# Electron affinity and band gap calculated for films that contain tin

We calculated the electron affinity and band gap of 6 films that contain tin with PBE in CP2K. The results are collected in the table. Structural relaxation was done separately, with LDA, before these calculations.

```
crystal         crystal structure             film  electron affinity (eV)  band gap (eV)
CdSnTe2(11-20)               R-3m            4.3 Å                   4.028            0.8
Si2GeSn(100)                 Pmma  6.0 Å, H-capped                   3.688            0.8
GeSn(10-10)              wurtzite  7.4 Å, H-capped                   3.667            0.9
MgSnSeS(11-20)                R3m            7.8 Å                   3.476            1.3
MgSnTeS(11-20)                R3m            6.1 Å                   3.350            1.4
MgSnO3(0001)                  R-3           13.9 Å                   2.778            3.2
```

Averaged over the 3 crystals that contain magnesium, the band gap is 2.0 eV, compared with 0.8 eV for the rest. In general, the band gap is smaller where the electron affinity is larger.